Sheets that contain bromine and their layer spacing and band gap

This table covers 9 sheets that contain bromine. It gives their layer spacing and band gap, calculated with rev-vdW-DF2. The program was Quantum ESPRESSO 7.5.

| crystal | form | layer spacing (Å) | band gap (eV) |
|---|---|---|---|
| CuBr2 | 2 layers | 5.936 | 0.000 |
| SnPbBr4 | 2 layers | 6.401 | 2.139 |
| GePbPBr | 2 layers | 11.543 | 0.608 |
| PbBrF | 2 layers | 7.879 | 2.742 |
| InBr3 | 2 layers | 6.379 | 2.559 |
| CdBr2 | parallel, Br over Cd | 6.350 | 2.920 |
| PbBr2 | parallel, Br over Pb | 6.413 | 2.638 |
| Ge2PBr | 2 layers | 11.049 | 1.177 |
| PdBr2 | 2 layers | 5.661 | 0.000 |

There is no clear link between the band gap and the layer spacing in these data.